All values in the table are calculated. They cover the electron affinity, mean nearest-neighbour distance and minimum direct gap of 8 films that contain lithium and come from PBE runs in the unnamed code.

```
crystal           crystal structure                     film  electron affinity (eV)  mean nearest-neighbour distance (Å)  minimum direct gap (eV)
Na3LiI4(10-10)                 R-3m                    5.2 Å                    2.62                                 2.96                     3.05
CaLiAs(10-10)                 P-62m                    6.2 Å                    2.56                                 2.74                     0.56
LiBr(001)                 rock salt                   13.8 Å                    1.77                                 2.68                     4.89
Ca4LiGaAs4(010)                  Cm                    8.5 Å                    3.35                                 2.64                     0.47
Li5Zn7Ag2P7(110)                  –  14 Å, Ag at the surface                    3.95                                 2.47                     0.58
Li4CdP2(11-20)                 R-3m                   10.9 Å                    3.38                                 2.45                     0.98
LiCuS(11-20)               P6_3/mmc                    5.8 Å                    3.36                                 2.26                     2.30
Li2TaSbO6(11-20)                R-3                    7.8 Å                    5.03                                 1.92                     2.14
```

The minimum direct gap ranges from 0.47 eV for Ca4LiGaAs4(010) to 4.89 eV for LiBr(001). The values give no clear sign that electron affinity and minimum direct gap are connected in this set. Although their electron affinities are close, at 3.35 eV for Ca4LiGaAs4(010) and 3.36 eV for LiCuS(11-20), the minimum direct gaps differ clearly: 0.47 eV against 2.30 eV.